The table lists the calculated net spin moments per atom of 17 crystals that contain strontium, obtained at the HSE06 level with the unnamed plane-wave code. The atomic positions and cells came from an earlier relaxation with r2SCAN. The average atomic mass came from the formula alone, not from the calculations.

```
crystal             net moment per atom (μB)  mean atomic mass (u)
Sr2VO4 (I4/mmm)                        0.143                  41.5
Sr3ZrRuO7 (I4mm)                       0.173                  47.3
Sr2NiTeO6 (I4/m)                       0.200                  45.8
Sr2TiRuO6 (P4/mmm)                     0.200                  42.0
SrTiBi2O6 (P4/mmm)                     0.221                  64.9
SrCuO2 (Cmcm)                          0.250                  45.8
SrRuO3 (Imma)                          0.400                  47.3
SrRuO3 (I4/mcm)                        0.400                  47.3
Sr2MnMoO6 (Fm-3m)                      0.499                  42.2
SrNiO2 (Cmcm)                          0.500                  44.6
Sr2FeBiO6 (Fm-3m)                      0.500                  53.6
Sr2FeO3 (Immm)                         0.667                  46.5
Sr2FeRuO6 (Fm-3m)                      0.800                  42.8
SrYFe2O5 (P4/mmm)                      1.000                  40.9
SrLaFe2O5 (P4/mmm)                     1.000                  46.5
SrLuFe2O5 (P4/mmm)                     1.000                  50.5
SrMnPF (P4/nmm)                        1.211                  48.1
```

The net spin moment per atom ranged from 0.143 μB for Sr2VO4 to 1.211 μB for SrMnPF. There was no obvious pattern connecting the net spin moment per atom to the mean atomic mass in this set. Averaged over the 6 crystals that contain iron, the net spin moment per atom came to 0.828 μB. For the others it was 0.382 μB.